Table of minimum direct gaps for crystals that contain cadmium

Here are minimum direct gaps for 12 crystals that contain cadmium. The calculations used PBEsol and were carried out in GPAW 26.7.0. Mean atomic masses were not calculated by the method. They are taken from the formula.

```
crystal      structure  mean atomic mass (u)  minimum direct gap (eV)
Ca3CdO4         P4/mmm                 37.08                    2.177
CaZn2Cd3S6        P3m1                 58.37                    1.381
BeCd3SeS3          R3m                 65.17                    1.480
Cs2CdTe2O6        R-3m                 66.31                    3.670
Be3CdTe2Se2         Pm                 69.07                    1.592
CdS           P4_2/mnm                 72.23                    1.170
Zn3CdHg2S6          Cm                 75.17                    0.738
Mg2Cd2Te3Se         C2                 91.90                    1.367
Cd2HgSeS2        I-4m2                 94.75                    0.286
MgCd2Te3         I-4m2                105.32                    1.181
MgCd3Te4         P-4m2                108.99                    1.044
CdSnTeSe           R3m                109.42                    0.778
```

The minimum direct gap ranges from 0.286 eV for Cd2HgSeS2 to 3.670 eV for Cs2CdTe2O6. Where the mean atomic mass is higher, the minimum direct gap is usually smaller. MgCd2Te3 and Zn3CdHg2S6 run against this tendency. The mean atomic mass of MgCd2Te3 is higher, at 105.32 u against 75.17 u. Yet its minimum direct gap is larger, at 1.181 eV against 0.738 eV. Compare BeCd3SeS3 with Cs2CdTe2O6. Their mean atomic masses nearly match, at 65.17 u and 66.31 u. Their minimum direct gaps do not, at 1.480 eV and 3.670 eV.